For 11 crystals of four elements, we calculated elastic constant C13, minimum optical phonon frequency and elastic constant C33 with PET-OMat-S, using UPET. The results are given in the following table.

```
crystal      structure  C13 (GPa)  min. optical phonon at Γ (cm⁻¹)  C33 (GPa)
Y6AlGaC2        P4/mmm       28.6                               76        174
Ti3Cr3Al2C4       P3m1      101.1                               69        275
LaCrFeO4           R3m      103.3                               94        177
AlBiAsP           P3m1       14.8                               44         43
CdGeTeS            R3m        5.8                               48         25
AlTlSeS         P4/mmm       36.5                             −196         50
TiMoCS           P-6m2      135.7                               89        313
BaMoP2O8         P-3m1       32.1                              −48         82
Al3BiSbAs         P3m1       24.1                               39        102
GaIn2As2P5         R3m       21.6                               43         88
Zr2Hf2VN5         R-3m      164.0                               79        392
```

There is a general tendency for the minimum optical phonon frequency to be higher in crystals whose elastic constant C33 is higher. Not every pair follows the rule. For BaMoP2O8 the elastic constant C33 is 82 GPa and for CdGeTeS it is 25 GPa, yet the minimum optical phonon frequency of BaMoP2O8 (−48 cm⁻¹) is lower than that of CdGeTeS (48 cm⁻¹). Of all entries, AlTlSeS shows the lowest minimum optical phonon frequency, −196 cm⁻¹, and LaCrFeO4 the highest, 94 cm⁻¹. A few frequencies in this table may be negative. These are imaginary frequencies, and their presence means the structure would not remain stable in the form shown.